The band gaps listed here for 10 crystals with the cubic perovskite structure are calculated values. We obtained them with PBEsol in CP2K 2026.2. The crystal structures were relaxed beforehand with a different method, r2SCAN. The column with the mean atomic mass was not calculated. It is simply worked out from the chemical formula.

```
crystal	band gap (eV)	mean atomic mass (u)
SrRuO3	0.0	47.3
PbTiO3	1.4	60.6
CaSnO3	1.5	41.4
CsPbCl3	1.8	89.3
CaTiO3	1.8	27.2
HfPbO3	2.4	86.7
BaZrO3	3.1	55.3
CaZrO3	3.2	35.9
CaHfO3	3.6	53.3
SrHfO3	3.8	62.8
```

Sorting by band gap does not put the crystals in any recognisable order of mean atomic mass. The largest band gap here is that of SrHfO3, 3.8 eV, and the smallest is that of SrRuO3, 0.0 eV.